Table of longitudinal speed of sound, elastic constant C44, density and bulk modulus for crystals that contain phosphorus

The longitudinal speed of sound, elastic constant C44, density and bulk modulus reported here for 12 crystals that contain phosphorus are calculated values. I obtained them with rev-vdW-DF2, as implemented in CP2K, and list them in the table.

```
crystal	longitudinal speed of sound (km/s)	C44 (GPa)	density (g/cm³)	bulk modulus (GPa)
K2Pb2SbP (P3m1)	2.73	13.82	5.02	21
Ag2PbPI (P3m1)	2.90	16.20	7.03	39
K2Sn2SbP (P3m1)	3.43	16.01	3.85	25
KSnP (P6_3mc)	3.94	16.94	3.46	28
In3AsP2 (I-4m2)	4.36	35.85	4.86	56
K2CuPCl6 (Fm-3m)	4.70	17.18	2.71	38
In2BP3 (I-4m2)	5.36	41.46	4.44	78
Al3AsP2 (I-4m2)	7.01	57.93	2.79	78
NbP (I4_1md)	7.23	104.17	6.44	190
AlP (wurtzite)	7.93	37.97	2.31	83
BP (zinc blende)	11.29	186.05	2.98	163
BP (wurtzite)	11.34	134.52	2.95	162
```

Crystals with a higher longitudinal speed of sound tend to have a higher elastic constant C44 as well, although the trend is not strict. An exception is AlP: its longitudinal speed of sound of 7.93 km/s is higher than that of Al3AsP2 (7.01 km/s), but its elastic constant C44 is lower, 37.97 GPa compared with 57.93 GPa. At 11.34 km/s, the longitudinal speed of sound of BP (wurtzite) is the highest in the table. The lowest longitudinal speed of sound, 2.73 km/s, belongs to K2Pb2SbP. I find a mean longitudinal speed of sound of 9.33 km/s for the 3 crystals that contain boron, and of 4.91 km/s for the rest.